## Table of net spin moment per atom, volume per atom, formation energy and density for crystals that contain phosphorus

Each row is one of 7 crystals that contain phosphorus. The columns give the net spin moment per atom, volume per atom, formation energy and density. These are calculated values (rev-vdW-DF2, VASP).

| crystal | net moment per atom (μB) | volume per atom (Å³) | formation energy (eV/atom) | density (g/cm³) |
|---|---|---|---|---|
| FeP (Pnma) | 0.00 | 11.3 | -0.671 | 6.4 |
| CrPS3 (C2/m) | 0.56 | 18.5 | -0.461 | 3.2 |
| Mn2P2Se3S3 (Cm) | 0.00 | 21.6 | -0.339 | 3.9 |
| MnWP2Br2 (P-6m2) | 0.81 | 23.4 | -0.324 | 5.4 |
| MnBi2P2I2 (R-3m) | 0.71 | 27.7 | -0.188 | 6.8 |
| Mn2PbP2 (P6_3/mmc) | 0.86 | 16.4 | 0.085 | 7.7 |
| Mn2PBr (P-6m2) | 1.38 | 21.1 | 0.143 | 4.3 |

Crystals with a higher formation energy tend to have a larger net spin moment per atom as well. The trend is not strict. For Mn2P2Se3S3 the formation energy is -0.339 eV/atom, for CrPS3 it is -0.461 eV/atom. So Mn2P2Se3S3 has the higher formation energy. But the net spin moment per atom of Mn2P2Se3S3 (0.00 μB) is smaller than that of CrPS3 (0.56 μB).